### Surface energy and minimum direct gap of films with (10-10) faces from calculation

The table below gives the surface energy and minimum direct gap for 13 films with (10-10) faces. All values were obtained from PBEsol calculations carried out in SIESTA 5.4.2.

```
crystal,crystal structure,film,surface energy (J/m²),minimum direct gap (eV)
SnPb2Te2Se(10-10),P-3m1,7.7 Å,0.46,0.7
HgTe(10-10),P3_221,13.0 Å,0.56,1.0
ZnO(10-10),wurtzite,11.2 Å,1.26,1.1
InAs(10-10),wurtzite,11.2 Å,0.50,0.7
ScGaO3(10-10),P6_3/mmc,11.4 Å,0.98,1.9
InN(10-10),wurtzite,6.2 Å,1.27,0.8
RbZnBr3(10-10),P6_3/mmc,12.7 Å,0.11,3.5
Pb6SeS5(10-10),P-3m1,3.6 Å,0.59,0.9
GaInO3(10-10),P6_3/mmc,8.6 Å,1.07,1.2
AlP(10-10),wurtzite,6.7 Å,0.89,2.0
BaCl2(10-10),P-62m,13.8 Å,0.38,4.8
MgO(10-10),wurtzite,14.3 Å,1.53,3.0
ZnS(10-10),wurtzite,13.1 Å,0.55,2.6
```

The minimum direct gap and the surface energy vary largely independently of one another in the present data. A mean surface energy of 1.21 J/m² is found for the 4 crystals that contain oxygen, and one of 0.59 J/m² for all others.